# Outward shift of the neighbours, density of states near the Fermi level, defect formation energy and maximum shift of a host atom computed for point defects in crystals that contain silicon

I calculated the outward shift of the neighbours, density of states near the Fermi level, defect formation energy and maximum shift of a host atom of 7 point defects in crystals that contain silicon with LDA, using CP2K, and the values are collected in the table below.

| crystal | crystal structure | defect | mean outward shift of neighbours (Å) | DOS within 0.4 eV of the Fermi level (states/eV per atom) | defect formation energy (eV) | max. shift of a host atom (Å) |
|---|---|---|---|---|---|---|
| Si3Ge4Sn | P3m1 | Ge vacancy (next to 1 Ge and 3 Sn), cell of 31 atoms | -0.356 | 0.19 | 1.05 | 0.4 |
| Si2GeC | P-4m2 | C-on-Si antisite, cell of 32 atoms | -0.327 | 0.17 | 2.69 | 0.3 |
| Si3Ge | R-3m | Si-on-Ge antisite, cell of 32 atoms | -0.079 | 0.46 | 2.82 | 0.1 |
| CoSi2 | fluorite | Co-on-Si antisite, cell of 24 atoms | -0.018 | 0.40 | 2.68 | 0.0 |
| ZrTiSi4 | Amm2 | Zr-on-Ti antisite, cell of 30 atoms | 0.054 | 0.25 | -0.12 | 0.1 |
| CoNiSi4 | R-3m | Si-on-Co antisite, cell of 24 atoms | 0.110 | 0.26 | 3.80 | 0.1 |
| Si5Ge3SnC3 | Cm | C vacancy (next to 3 Si), cell of 23 atoms | 0.506 | 0.16 | 0.70 | 0.7 |

There is a loose tendency for crystals with a higher density of states near the Fermi level to have a smaller maximum shift of a host atom. I'd point out the Ge vacancy in Si3Ge4Sn and the C-on-Si antisite in Si2GeC as a counterexample. The Ge vacancy in Si3Ge4Sn has a density of states near the Fermi level of 0.19 states/eV per atom and the C-on-Si antisite in Si2GeC one of 0.17 states/eV per atom, while their maximum shifts of a host atom are 0.4 Å and 0.3 Å, so the maximum shift of a host atom of the Ge vacancy in Si3Ge4Sn is larger.

These are neutral defects, with energies referred to the pure elements for the atoms added or removed.